## Calculated band gaps of crystals that contain selenium

The following table gives 10 crystals that contain selenium together with their band gaps, as obtained from LDA calculations run in Quantum ESPRESSO. Keep in mind that a different method, PBE, was used to relax the crystal structures before these calculations were done. The mean atomic mass, by contrast, is not a result of the calculations. It can be found from the formula.

| crystal | band gap (eV) | mean atomic mass (u) |
|---|---|---|
| PbSeO3 (P2_1/m) | 2.69 | 66.8 |
| Hg2SeS (P3m1) | 0.00 | 128.1 |
| Pb2TeSe (R-3m) | 0.51 | 155.2 |
| CaOsSe3 (I4/mcm) | 0.00 | 93.4 |
| CdHgTeSe (Pmm2) | 0.00 | 129.9 |
| VWSe4 (Cmmm) | 0.00 | 91.8 |
| Cd12TeSe9S2 (Cm) | 0.30 | 93.8 |
| Cd8Te3Se3S2 (Pm) | 0.00 | 98.9 |
| Pb2SeS (R-3m) | 0.34 | 131.4 |
| Mg2SeS (R3m) | 2.38 | 39.9 |

We looked for a connection between mean atomic mass and band gap in these data but found none that is clear.

It is worth knowing that LDA usually gives band gaps smaller than those found by measurement.